### Table of substitution energy and distance to the site's neighbours for hafnium-doped crystals

Here you find 12 hafnium-doped crystals with their substitution energy and distance to the site's neighbours, each calculated with SevenNet-0 in SevenNet.

\begin{tabular}{lrrrr}
\hline
crystal & crystal structure & defect & substitution energy (eV) & mean distance to neighbours (Å) \\
\hline
ZrSnTe & P4/nmm & Hf-doped, cell of 24 atoms & 0.37 & 3.077 \\
ZrAl3 & Cu3Au type & Hf-doped, cell of 32 atoms & 0.35 & 2.894 \\
LiGa3 & Cu3Au type & Hf-doped, cell of 32 atoms & -0.64 & 2.879 \\
TiCrB4 & P6/mmm & Hf-doped, cell of 24 atoms & 0.54 & 2.413 \\
YSc2N3 & P-3m1 & Hf-doped, cell of 24 atoms & -0.27 & 2.252 \\
Zr2TiN3 & P-3m1 & Hf-doped, cell of 24 atoms & -0.33 & 2.240 \\
TiNbCN & R3m & Hf-doped, cell of 28 atoms & -0.07 & 2.214 \\
MgO & rock salt & Hf-doped, cell of 54 atoms & 3.35 & 2.180 \\
TiN & rock salt & Hf-doped, cell of 32 atoms & 0.03 & 2.167 \\
Bi2SeO2 & I4/mmm & Hf-doped, cell of 25 atoms & -4.32 & 2.078 \\
LiLaTi2O6 & Pmm2 & Hf-doped, cell of 40 atoms & -0.95 & 2.067 \\
LaLuTa2O8 & C2 & Hf-doped, cell of 24 atoms & 0.37 & 2.019 \\
\hline
\end{tabular}

This set of crystals shows no clear link between substitution energy and distance to the site's neighbours.

The defect energies assume neutral defects and atoms exchanged with the pure elements.